Screening of crystals that contain iron: degree of spin polarisation near the Fermi level and formation energy

For each of 9 crystals that contain iron, the degree of spin polarisation near the Fermi level and formation energy given in the table were obtained from r2SCAN+rVV10 calculations carried out with the unnamed code.

```
crystal   structure  degree of spin polarisation (%)  formation energy (eV/atom)
In2FeF4      I4/mmm                            93.47                      -1.933
Fe7Ni         Fm-3m                            73.32                       0.076
Fe7Co         Fm-3m                            71.95                       0.091
Fe7Cu         Fm-3m                            69.10                       0.113
MnFe7         Fm-3m                            63.73                       0.118
SrYFe2O5     P4/mmm                            61.91                      -2.571
Fe7Ni2        P-31m                            56.86                       0.037
Fe7Ru         Fm-3m                            53.14                       0.153
ThFe2H2      P6/mmm                            33.35                      -0.086
```

The data do not indicate a systematic dependence of the formation energy on the degree of spin polarisation near the Fermi level. The degree of spin polarisation near the Fermi level ranges from 33.35 % for ThFe2H2 to 93.47 % for In2FeF4.